The maximum zone-centre phonon frequency without LO shift, elastic constant C11 and elastic constant C33 of the 8 crystals that contain oxygen in the following table are calculated values, obtained with SevenNet-0 as implemented in SevenNet 0.13.0.

```
crystal,structure,"max. phonon at Γ, no LO shift (cm⁻¹)",C11 (GPa),C33 (GPa)
BaSnO2F2,R3m,610,84.5,169
MgZn2CuO4,P-42m,488,138.6,151
CaZn5O6,R3,546,166.5,139
Mg2Zn5CdO8,R3m,584,177.8,210
Zn4CuO5,I-4m2,505,189.2,144
Li2IrOsO6,R-3,669,201.3,182
MgScGaO4,R3m,642,233.2,217
BaSr2Nb3O9,P-3m1,653,261.1,243
```

At one end of the range stands BaSr2Nb3O9, whose elastic constant C11 of 261.1 GPa is the highest in the table, and at the other end BaSnO2F2, with 84.5 GPa. The elastic constant C33 and the elastic constant C11 tend to rise together: where the elastic constant C33 is higher, the elastic constant C11 is mostly higher too. The tendency does not hold for every pair. BaSnO2F2 has the higher elastic constant C33 (169 GPa against 139 GPa for CaZn5O6), yet its elastic constant C11 of 84.5 GPa is lower than that of CaZn5O6, at 166.5 GPa.